# Computed density and mean nearest-neighbour distance across crystals that contain indium

This table covers 10 crystals that contain indium. It shows density and mean nearest-neighbour distance. Each value is a PW91 result from VASP. Not all of these crystals may be possible to make. The calculations do not settle this, and some exist only on paper.

| crystal | density (g/cm³) | mean nearest-neighbour distance (Å) |
|---|---|---|
| Hf2InC (P6_3/mmc) | 11.27 | 2.494 |
| GaInSb2 (P4/mmm) | 6.78 | 3.148 |
| In2CdO4 (spinel) | 6.65 | 2.217 |
| InAs (rock salt) | 6.62 | 2.876 |
| InP (rock salt) | 5.69 | 2.771 |
| AlGaIn2SbAs3 (Pmm2) | 4.99 | 2.579 |
| AlGa2InAs4 (P-4m2) | 4.82 | 2.514 |
| Al2InAsN4 (P-42m) | 4.76 | 1.988 |
| AlInSbAs (Pmm2) | 4.74 | 2.616 |
| LiInTe2 (P3m1) | 4.61 | 2.758 |

No clear link between mean nearest-neighbour distance and density appears here. Of all the crystals here, Hf2InC has the highest density. Its value is 11.27 g/cm³. The lowest density is that of LiInTe2, 4.61 g/cm³.